**Maximum atomic spin moment, change in volume per atom and distance to the site's neighbours across a set of point defects in crystals that contain tellurium**

The values in this table were calculated, not taken from elsewhere: maximum atomic spin moment, change in volume per atom and distance to the site's neighbours for 7 point defects in crystals that contain tellurium, from PBE runs in the unnamed code.

```
crystal   crystal structure                                                                defect  max. spin moment of an atom (μB)  change in volume (%)  mean distance to neighbours (Å)
KBiTe2                 R-3m  As-doped, −0.8% biaxial strain in the (0001) plane, cell of 28 atoms                              0.15                 -0.24                            3.242
Ga2TeS2              I4_1md                                                                25% As                              0.35                 -1.08                            2.467
Fe2TeO6            P4_2/mnm                                            Nb-doped, cell of 36 atoms                              3.53                 -1.16                            2.010
Mn3NiTe4               P2/m                                                              12.5% Sb                              3.76                 -1.57                            2.752
Mn3PdTe4               C2/m                                            Cd-doped, cell of 32 atoms                              3.96                  1.98                            3.008
Cs2MnTe2               C2/c                                            Fe-doped, cell of 30 atoms                              4.11                 -0.39                            2.691
MgMnTe2               P-4m2                                            Ag-doped, cell of 32 atoms                              4.17                  0.16                            2.807
```

There was a general tendency for a larger distance to the site's neighbours to go with a larger change in volume per atom. One exception was Mn3NiTe4 with 12.5% Sb: its distance to the site's neighbours was larger than that of Ga2TeS2 with 25% As (2.752 Å against 2.467 Å), yet its change in volume per atom was smaller (-1.57 % against -1.08 %). Of all the crystals in the table, As-doped KBiTe2 came out with the largest distance to the site's neighbours, 3.242 Å, while Nb-doped Fe2TeO6 came out with the smallest distance to the site's neighbours, 2.010 Å.